Band gap and volume per atom across crystals that contain aluminium

So we have 10 crystals that contain aluminium. For each, the table shows the band gap and volume per atom, calculated with LDA. The code was CP2K.

| crystal | structure | band gap (eV) | volume per atom (Å³) |
|---|---|---|---|
| Al4SbAs2P | P-42m | 0.6 | 23.12 |
| ScAlIn2N4 | Cm | 1.3 | 13.56 |
| AlBP2 | C2/m | 0.0 | 15.18 |
| Al3SbP2 | I-4m2 | 1.0 | 22.53 |
| Cr2AlCuTe6 | R3 | 0.0 | 23.41 |
| Sc8AlInN10 | P2/m | 0.3 | 10.77 |
| Al5GaPN5 | P3m1 | 0.0 | 11.49 |
| Al3In2BN6 | P3m1 | 0.4 | 11.06 |
| Al2Ni | P2_1/m | 0.0 | 12.72 |
| Al2CuGeS5 | P3m1 | 0.0 | 16.64 |

Here's a pair worth a look. Volume per atom: 23.12 Å³ for Al4SbAs2P, 23.41 Å³ for Cr2AlCuTe6. Close. Band gap: 0.6 eV and 0.0 eV. Not close. Sort by the volume per atom and look at the band gap. It jumps around. No clear relation. Split the table. The 3 crystals that contain indium have a mean band gap of 0.7 eV. The others have 0.2 eV.